MACE-MPA-0 calculations in MACE supplied the bulk modulus, elastic constant C13, elastic constant C44 and elastic constant C11 of the 9 crystals of space group I-4m2 in the following table.

| crystal | bulk modulus (GPa) | C13 (GPa) | C44 (GPa) | C11 (GPa) |
|---|---|---|---|---|
| CuAg2Sn | 73.3 | 68 | 19.9 | 85 |
| Si3GeSn2 | 68.2 | 55 | 34.8 | 107 |
| NbAl2Ni | 147.7 | 105 | 48.2 | 186 |
| LaGdV2O8 | 114.0 | 81 | 37.3 | 190 |
| LaTaSi2O8 | 179.1 | 124 | 54.8 | 314 |
| YTaSi2O8 | 194.3 | 123 | 76.5 | 353 |
| ScTaSi2O8 | 205.8 | 135 | 86.8 | 363 |
| HfTiSi2O8 | 211.9 | 143 | 92.7 | 365 |
| MnMoN | 155.9 | 60 | 79.6 | 406 |

Of the crystals in the table, MnMoN has the highest elastic constant C11, at 406 GPa, and CuAg2Sn the lowest, at 85 GPa. The elastic constant C44 and the elastic constant C11 broadly go together: crystals whose elastic constant C44 is higher mostly have a higher elastic constant C11. The tendency fails for NbAl2Ni relative to LaGdV2O8: the elastic constant C44 is higher for NbAl2Ni (48.2 GPa, as against 37.3 GPa), whereas the elastic constant C11 is lower (186 GPa, as against 190 GPa). Replacing one element by the next member down its group lowers the elastic constant C11 each time (ScTaSi2O8 363 GPa, YTaSi2O8 353 GPa, LaTaSi2O8 314 GPa). The 5 crystals that contain oxygen have a mean elastic constant C11 of 317 GPa, the remainder one of 196 GPa.